# Calculated formation energy and mean nearest-neighbour distance of crystals that contain niobium

For 14 crystals that contain niobium, the formation energy and mean nearest-neighbour distance given below were obtained from LDA calculations carried out in VASP. Of the quantities in the table, the mean atomic mass alone is fixed by the formula and is not a calculated result.

```
crystal,structure,formation energy (eV/atom),mean nearest-neighbour distance (Å),mean atomic mass (u)
TiNb2VO8,Cm,-3.01,1.8811,34
HfNbCN,P-6m2,-1.06,2.1384,74
Zr3NbO8,Pmm2,-3.59,2.0598,41
BaTaNb2O6,Amm2,-2.68,2.0598,60
Nb3Cu4,I4/mmm,0.17,2.5776,76
Nb5N6,P6_3/mcm,-1.55,2.1286,50
TiNbPb2O6,P4/mmm,-2.55,2.1137,65
Nb3Ir,Pm-3n,-0.40,2.6283,118
Nb3AlNiMo3,Pmm2,-0.10,2.5257,82
ZrHf2NbO8,Pmm2,-3.65,2.0534,56
Li2TaNbO6,P4/mmm,-2.83,2.1016,38
ZrNbSiGe,Pmm2,-0.50,2.6349,71
Nb2CrCN2,P-3m1,-0.82,2.1216,46
TiNb2Cu6Pt,P4mm,-0.08,2.5358,81
```

No crystal in the table exceeds the formation energy of Nb3Cu4 (0.17 eV/atom), and none falls below that of ZrHf2NbO8 (−3.65 eV/atom). Mean nearest-neighbour distance and formation energy are positively correlated in this set: crystals whose mean nearest-neighbour distance is larger mostly have a higher formation energy.

Compared with TiNb2Cu6Pt, ZrNbSiGe combines a larger mean nearest-neighbour distance (2.6349 Å versus 2.5358 Å) with a lower formation energy (−0.50 eV/atom versus −0.08 eV/atom), contrary to the tendency stated above. For TiNbPb2O6 and Nb2CrCN2, the mean nearest-neighbour distance is almost the same (2.1137 Å versus 2.1216 Å), whereas the formation energy differs clearly (−2.55 eV/atom versus −0.82 eV/atom). Averaged over the 6 crystals that contain oxygen, the formation energy is −3.05 eV/atom. For the remaining crystals the mean is −0.54 eV/atom.